Calculated effective electron mass, effective hole mass, mean nearest-neighbour distance and density for crystals of three elements

VASP 6.6.1 was used with rSCAN for all entries. The table holds effective electron mass, effective hole mass, mean nearest-neighbour distance and density. It covers 9 crystals of three elements.

| crystal | structure | electron mass (mₑ) | hole mass (mₑ) | mean nearest-neighbour distance (Å) | density (g/cm³) |
|---|---|---|---|---|---|
| SiGeO4 | C2 | 0.6 | 2.76 | 1.67 | 2.933 |
| SnSiO4 | C2 | 0.6 | 1.94 | 1.75 | 3.313 |
| TiSiC2 | R3m | 0.7 | 1.37 | 1.93 | 3.552 |
| ZnSiN2 | P3m1 | 0.3 | 0.75 | 1.77 | 4.831 |
| YSc2N3 | P-3m1 | 0.2 | 0.36 | 2.30 | 4.909 |
| GaHO2 | Pnma | 0.3 | 3.13 | 1.39 | 5.214 |
| ZnCd4Se5 | I-4m2 | 0.1 | 0.24 | 2.60 | 5.486 |
| SrSn3Te4 | Pm-3m | 0.1 | 0.05 | 3.24 | 5.847 |
| AlIn2N3 | P3m1 | 0.1 | 0.37 | 2.02 | 5.989 |

AlIn2N3 has the highest density in the table, at 5.989 g/cm³. SiGeO4 has the lowest, at 2.933 g/cm³. The density and the effective electron mass tend to move in opposite directions. A higher density usually comes with a smaller effective electron mass. Not every pair fits. TiSiC2 has the higher density, 3.552 g/cm³ compared with 2.933 g/cm³ for SiGeO4. Its effective electron mass, 0.7 mₑ, is larger than the 0.6 mₑ of SiGeO4.